The linear thermal expansion coefficient at 300 K, Grüneisen parameter and lattice parameter a given here for 9 crystals of the CsCl type are calculated values, obtained with PBEsol in Quantum ESPRESSO 7.5.

| crystal | linear thermal expansion at 300 K (×10⁻⁶/K) | Grüneisen parameter at 300 K | a (Å) |
|---|---|---|---|
| TiRu | 6.4 | 1.7 | 3.04 |
| YRh | 9.5 | 1.7 | 3.38 |
| GaIr | 9.6 | 2.5 | 3.02 |
| MnSi | 10.6 | 2.3 | 2.77 |
| InRh | 11.2 | 2.4 | 3.19 |
| SrHg | 23.3 | 1.7 | 3.92 |
| LiTl | 34.8 | 1.8 | 3.41 |
| CsCl | 49.9 | 2.3 | 4.06 |
| RbBr | 52.3 | 2.2 | 4.06 |

Values of linear thermal expansion coefficient at 300 K extend from 6.4 ×10⁻⁶/K, calculated for TiRu, up to 52.3 ×10⁻⁶/K, calculated for RbBr. A larger linear thermal expansion coefficient at 300 K is in general accompanied by a larger lattice parameter a. The tendency is not followed by MnSi and TiRu. Although the linear thermal expansion coefficient at 300 K of MnSi is larger (10.6 ×10⁻⁶/K against 6.4 ×10⁻⁶/K), its lattice parameter a is smaller than that of TiRu (2.77 Å against 3.04 Å).